For 9 crystals that contain lutetium, volume per atom and formation energy were computed. The method was r2SCAN, and the program was VASP. The table shows the results. Unlike the other values, the mean atomic mass is fixed by the formula.

```
crystal             mean atomic mass (u)  volume per atom (Å³)  formation energy (eV/atom)
LuGa5Co (P4/mmm)                   83.22                16.374                     −0.4438
LaLuSe3 (C2/m)                    110.16                28.487                     −2.0976
LuAl2GaO6 (R3)                     39.47                 9.943                     −3.1112
La3LuO6 (Pm)                       68.77                15.563                     −3.7451
LuAl2CNO (R-3m)                    45.16                11.829                     −1.8135
LaLuTa2O8 (P2)                     66.98                12.878                     −3.5689
LaLuBiAs (R3m)                    149.45                29.539                     −1.4097
LuScAl2O6 (P2_1/c)                 36.99                11.114                     −3.4021
Lu2GaInSe6 (P-3m1)                100.83                28.025                     −1.0444
```

The volume per atom is largest for LaLuBiAs (29.539 Å³) and smallest for LuAl2GaO6 (9.943 Å³). Where the mean atomic mass is higher, the volume per atom is mostly larger too. LuAl2GaO6 and LuScAl2O6 break the trend. The mean atomic mass is higher for LuAl2GaO6 (39.47 u) than for LuScAl2O6 (36.99 u). The volume per atom is smaller for LuAl2GaO6 (9.943 Å³) than for LuScAl2O6 (11.114 Å³). The crystals that contain oxygen number 5. Their volume per atom is 12.265 Å³ on average, against 25.606 Å³ for the others.